### Calculated band gaps of crystals that contain hafnium

For 20 crystals that contain hafnium, we report the band gaps as obtained from calculations with WC, run in ABINIT. Structural relaxation was done in a separate, earlier step with r2SCAN, and the values here were computed on the resulting structures. The mean atomic mass is included for reference and comes from the formula, not from the calculations.

```
crystal                    band gap (eV)  mean atomic mass (u)
ZrHfTiN3 (P3m1)                    0.000                  59.9
HfVMo2N4 (Pmm2)                    0.000                  59.7
HfNbCN (P4/mmm)                    0.000                  74.4
ZrHfMo2N4 (Pmm2)                   0.000                  64.7
Hf8C5 (R-3m)                       0.000                 114.5
ZrHf3Nb2N6 (P-3m1)                 0.000                  74.7
HfTaNbC3 (P3m1)                    0.000                  81.4
ZrHf2CN (R3m)                      0.000                  94.8
Na2Hf3Cl8 (R3m)                    0.313                  66.5
Hf2GeN4 (P-3m1)                    0.524                  69.4
HfGeO3 (cubic perovskite)          1.456                  59.8
Sr2HfTiO6 (P4/mmm)                 1.828                  49.8
HfTi2Pb3O9 (Pm)                    2.055                  69.3
Hf2CN4 (P-3m1)                     2.452                  60.7
Sr2HfTiO6 (I4/m)                   2.703                  49.8
ZrHf2TiO8 (C222)                   2.998                  52.0
Zr2HfTiO8 (I-42m)                  3.476                  44.7
Sr2HfSnO6 (Fm-3m)                  3.960                  56.8
ZrHfO4 (I-4m2)                     4.023                  55.6
SrHfO3 (I4/mcm)                    4.080                  62.8
```

ZrHfTiN3 and Hf2CN4 have nearly the same mean atomic mass, 59.9 u and 60.7 u, but clearly different band gaps, 0.000 eV and 2.452 eV. The mean atomic masses and band gaps in the table broadly move in opposite directions, so that a crystal with a higher mean atomic mass usually has a smaller band gap.

Set against Sr2HfTiO6 (P4/mmm), SrHfO3 breaks the pattern: with 62.8 u its mean atomic mass is higher than the 49.8 u of Sr2HfTiO6 (P4/mmm), but with 4.080 eV its band gap is larger than the 1.828 eV of Sr2HfTiO6 (P4/mmm). Splitting the table into the 9 crystals that contain oxygen and all others gives mean band gaps of 2.953 eV and 0.299 eV, respectively. The calculations say nothing about whether each of these crystals can be made, and a number of them exist only on paper.